Formation energy and maximum zone-centre phonon frequency without LO shift of crystals of three elements

This entry collects formation energy and maximum zone-centre phonon frequency without LO shift of 15 crystals of three elements. We calculated everything with PET-OMat-S, using UPET 0.3.1.

```
crystal,formation energy (eV/atom),"max. phonon at Γ, no LO shift (cm⁻¹)"
Y2GaH9 (P-3m1),-0.0622,1815.6
ZrSi4C5 (P3m1),-0.1005,867.9
ZrNbC2 (P-6m2),-0.1361,617.8
Ti4TaN5 (P-6m2),-1.4415,615.7
Co6MoSi6 (P6/mmm),-0.4613,493.8
Si14SnPb (P-42m),0.1298,469.8
TiAl6Ni (C2/m),-0.2829,351.8
Al3Co2Ag (P2/m),-0.2468,350.9
Al3CuAg (P3m1),-0.0581,320.3
Mg3CdS4 (Pm-3m),-1.1804,281.6
NiRu2Mo (P2/m),0.2061,264.5
CaHfAu10 (P6/mmm),-0.1653,220.4
Fe2Ni3Au3 (Pmmm),0.1013,215.4
CdSnAs2 (I-42d),-0.1227,210.6
YZnIn (Imma),-0.3804,209.6
```

The maximum zone-centre phonon frequency without LO shift runs from 209.6 cm⁻¹ for YZnIn up to 1815.6 cm⁻¹ for Y2GaH9. We see no clear connection between maximum zone-centre phonon frequency without LO shift and formation energy for these crystals. For ZrNbC2 and Ti4TaN5 the maximum zone-centre phonon frequency without LO shift is close, 617.8 cm⁻¹ against 615.7 cm⁻¹. The formation energy is not: -0.1361 eV/atom against -1.4415 eV/atom.